Crystals that contain iron: net spin moments per atom

This table holds net spin moments per atom for 13 crystals that contain iron. The calculations used HSE06 as implemented in VASP 6.6.1. Before the calculations, the structures were relaxed with PBE. The mean atomic mass was not computed. It is taken from each formula.

| crystal | structure | mean atomic mass (u) | net moment per atom (μB) |
|---|---|---|---|
| Ga2FeTe4 | P-42m | 100.81 | 0.000 |
| RbFeTe2 | C2/c | 99.13 | 0.000 |
| FeSe | NiAs type | 67.41 | 1.983 |
| ScFeBi2O6 | R3 | 61.48 | 0.500 |
| AlFeBi2O6 | R-3 | 59.68 | 0.500 |
| TiFe2BiO6 | R3 | 46.45 | 0.100 |
| Fe3GeS4O | P-6m2 | 42.71 | 1.291 |
| FeSi | rock salt | 41.97 | 1.448 |
| YFeO3 | R-3c | 38.55 | 0.000 |
| Ti2FeNiO6 | R3 | 30.63 | 0.600 |
| TiFeO3 | R-3 | 30.34 | 0.800 |
| AlGaFe2F10 | C2/m | 28.46 | 0.571 |
| FeH4Cl2O2 | C2/m | 18.09 | 0.444 |

Sorted by net spin moment per atom, the crystals show no clear pattern in mean atomic mass.